We calculated the densities of 14 crystals that contain boron with PBE, using VASP 6.6.1, and collected the results in the table below. Unlike the other columns, the mean atomic mass is simply worked out from the formula.

```
crystal	structure	density (g/cm³)	mean atomic mass (u)
PbB2	P4/nmm	8.6	76.3
LaB	Fd-3m	6.4	74.9
BaErB4	R3m	5.7	58.0
HfB12	I4/mmm	5.3	23.7
PdRu2B4	P4/mmm	5.2	50.3
ZrB3	Cu3Au type	5.1	30.9
AlB3As4	P3m1	4.6	44.9
Zr2B3	P-62m	3.7	43.0
Si2B3	R-3m	3.2	17.7
NaB2	cubic Laves	2.7	14.9
SiB5	P-3m1	2.6	13.7
Al3B2N	Cmmm	2.6	19.4
BeB	P6/mmm	1.9	9.9
Mg3B	P4/mmm	1.7	20.9
```

- Of all the crystals listed, PbB2 has the highest density at 8.6 g/cm³, while Mg3B has the lowest at 1.7 g/cm³.
- Crystals with a higher mean atomic mass tend to have a higher density as well, though not in every case.
- The trend does not hold for AlB3As4 and HfB12. The mean atomic mass is 44.9 u for AlB3As4 and 23.7 u for HfB12, while the density is 4.6 g/cm³ for AlB3As4, which is lower than the 5.3 g/cm³ of HfB12.
- Although the atoms in AlB3As4 are heavier than those in HfB12, AlB3As4 is less dense, because each atom occupies more volume: 16.1 Å³ compared with 7.5 Å³.
- The same happens with Mg3B and NaB2. The mean atomic mass of Mg3B, at 20.9 u, is higher than the 14.9 u of NaB2, but the density of Mg3B is lower, at 1.7 g/cm³ against 2.7 g/cm³.
- The lower density of Mg3B comes from the space its atoms take up. Its volume per atom is 21.0 Å³, against 9.2 Å³ for NaB2, which more than offsets the heavier atoms.